The following values of maximum atomic spin moment, maximum shift of a host atom and outward shift of the neighbours were obtained by calculation for 8 point defects in crystals that contain ruthenium. All calculations used r2SCAN as implemented in the unnamed plane-wave code.

```
crystal      crystal structure                                             defect  max. spin moment of an atom (μB)  max. shift of a host atom (Å)  mean outward shift of neighbours (Å)
RuBi6O12                   R-3         O vacancy (next to 2 Bi), cell of 37 atoms                             1.712                          0.349                                  0.21
CaRuPb2O6                  R-3                       Pb vacancy, cell of 29 atoms                             1.178                          0.205                                  0.16
Al6Co3NiRu2               Pmmm  Al-on-Co antisite (site 1 of 2), cell of 24 atoms                             0.950                          0.138                                  0.13
LiRuBi2O6               P2_1/c                Bi-on-Li antisite, cell of 40 atoms                             1.610                          0.223                                  0.08
Ba2RuPbO6                 I4/m          O vacancy (6-fold site), cell of 29 atoms                             1.791                          0.427                                  0.01
TaRuSb            half-Heusler                Ru-on-Sb antisite, cell of 24 atoms                             0.564                          0.062                                 −0.06
SrRuTeO6                  P312                        O vacancy, cell of 26 atoms                             1.273                          0.235                                 −0.07
RuTe2                     Pa-3                Ru-on-Te antisite, cell of 24 atoms                             1.266                          0.150                                 −0.15
```

The data show that a larger maximum atomic spin moment is usually found alongside a larger maximum shift of a host atom. One departure from this concerns the Pb vacancy in CaRuPb2O6 and the Ru-on-Te antisite in RuTe2. Although the maximum shift of a host atom of the Pb vacancy in CaRuPb2O6 is larger, at 0.205 Å against 0.150 Å, its maximum atomic spin moment is smaller, at 1.178 μB against 1.266 μB. The 5 crystals that contain oxygen have a mean maximum atomic spin moment of 1.513 μB. The others have a mean of 0.927 μB. Of all entries, the O vacancy in Ba2RuPbO6 has the largest maximum atomic spin moment (1.791 μB) and the Ru-on-Sb antisite in TaRuSb the smallest (0.564 μB).